We calculated the mean nearest-neighbour distance, minimum direct gap and ionisation energy of 11 films that contain aluminium with r2SCAN, using the unnamed code. The results are collected in the table.

| crystal | crystal structure | film | mean nearest-neighbour distance (Å) | minimum direct gap (eV) | ionisation energy (eV) |
|---|---|---|---|---|---|
| AlInO3(11-20) | R3c | 5.2 Å | 1.9059 | 2.2 | 6.62 |
| Al2GaP3(11-20) | P3m1 | 9.7 Å | 2.3393 | 1.5 | 5.83 |
| Al2Ga2InSb5(11-20) | R3m | 4.4 Å | 2.6298 | 1.7 | 5.17 |
| NbAlO4(010) | Pbcn | 16.9 Å | 1.8481 | 3.1 | 7.08 |
| AlGaIn2Sb4(010) | Cm | 9.1 Å | 2.6997 | 1.3 | 4.87 |
| ZnAlNO(100) | Pca2_1 | 5.5 Å | 1.7823 | 2.6 | 5.59 |
| ScAlN2(110) | P4/mmm | 19.3 Å | 2.1081 | 1.4 | 3.74 |
| GaAlN2(11-20) | P3m1 | 6.3 Å | 1.8370 | 2.7 | 6.02 |
| AlAgHg2S4(100) | I-42m | 11.5 Å | 2.3286 | 1.6 | 6.59 |
| MgAlInO4(11-20) | R3m | 5.0 Å | 1.8955 | 2.2 | 5.79 |
| Al2GaIn2As5(11-20) | R3m | 6.2 Å | 2.4940 | 0.9 | 5.39 |

The mean nearest-neighbour distance ranges from 1.7823 Å for ZnAlNO(100) to 2.6997 Å for AlGaIn2Sb4(010). In most cases, the crystals with a larger mean nearest-neighbour distance are those with a smaller minimum direct gap. Compare Al2Ga2InSb5(11-20) with ScAlN2(110). The mean nearest-neighbour distance of Al2Ga2InSb5(11-20) is larger (2.6298 Å against 2.1081 Å), while its minimum direct gap is larger (1.7 eV against 1.4 eV), contrary to the tendency. NbAlO4(010) and ZnAlNO(100) form a further exception. Of the two, NbAlO4(010) has the larger mean nearest-neighbour distance, 1.8481 Å versus 1.7823 Å for ZnAlNO(100). Its minimum direct gap, however, is larger: 3.1 eV for NbAlO4(010) and 2.6 eV for ZnAlNO(100).